For each of 8 films with (11-20) faces that contain nitrogen, the table records the work function, density of states near the Fermi level and surface energy as calculated with PBE in Quantum ESPRESSO.

| crystal | crystal structure | film | work function (eV) | DOS within 0.2 eV of the Fermi level (states/eV per atom) | surface energy (J/m²) |
|---|---|---|---|---|---|
| ZnSnN2(11-20) | P-6m2 | 5.5 Å | 4.6 | 0.3 | 0.87 |
| HfWN2(11-20) | P-6m2 | 7.4 Å | 4.2 | 0.6 | 2.32 |
| NbN(11-20) | NiAs type | 4.5 Å | 4.0 | 0.8 | 2.46 |
| Ti2AlN(11-20) | P6_3/mmc | 6.0 Å | 3.3 | 0.7 | 2.19 |
| Hf3N2(11-20) | R-3m | 9.7 Å | 3.3 | 0.5 | 2.40 |
| TiSiN2(11-20) | R-3m | 8.3 Å | 4.2 | 0.4 | 2.15 |
| TiWN(11-20) | P3m1 | 6.0 Å | 3.6 | 0.7 | 2.65 |
| TiNb3C2N2(11-20) | P-6m2 | 7.6 Å | 4.0 | 0.7 | 2.90 |

A higher density of states near the Fermi level generally goes with a higher surface energy in this table, with some exceptions. The tendency does not hold for NbN(11-20) and TiNb3C2N2(11-20). With a density of states near the Fermi level of 0.8 states/eV per atom, NbN(11-20) exceeds TiNb3C2N2(11-20) (0.7 states/eV per atom), while its surface energy of 2.46 J/m² is lower than the 2.90 J/m² of TiNb3C2N2(11-20). In this table the highest surface energy belongs to TiNb3C2N2(11-20) (2.90 J/m²) and the lowest to ZnSnN2(11-20) (0.87 J/m²).